## Crystals of two elements and their calculated band gaps

Below are calculated values of the band gaps for 11 crystals of two elements, obtained with PBE+D3 in CP2K. The crystal structures had been relaxed beforehand with PBE. The column of mean atomic masses is derived from the formulas, not from the calculations. Calculated band gaps at the PBE+D3 level tend to be smaller than measured ones.

```
crystal     structure  band gap (eV)  mean atomic mass (u)
Ga2Au    antifluorite            0.0                   112
SiO2         P4_12_12            5.5                    20
InN          wurtzite            0.0                    64
SiO2         fluorite            1.7                    20
LaF3            Fm-3m            6.4                    49
MgS            P6_3mc            3.2                    28
SiC          wurtzite            2.4                    20
AlAs      zinc blende            1.5                    51
InHg             R-3m            0.0                   158
Ga2O3            R-3c            2.3                    37
CdS          wurtzite            1.1                    72
```

The band gap and the mean atomic mass broadly move in opposite directions: a larger band gap usually comes with a lower mean atomic mass. LaF3 and SiO2 (fluorite) run against this tendency. Although the band gap of LaF3 is larger, 6.4 eV as against 1.7 eV, its mean atomic mass (49 u) is higher than that of SiO2 (fluorite) (20 u).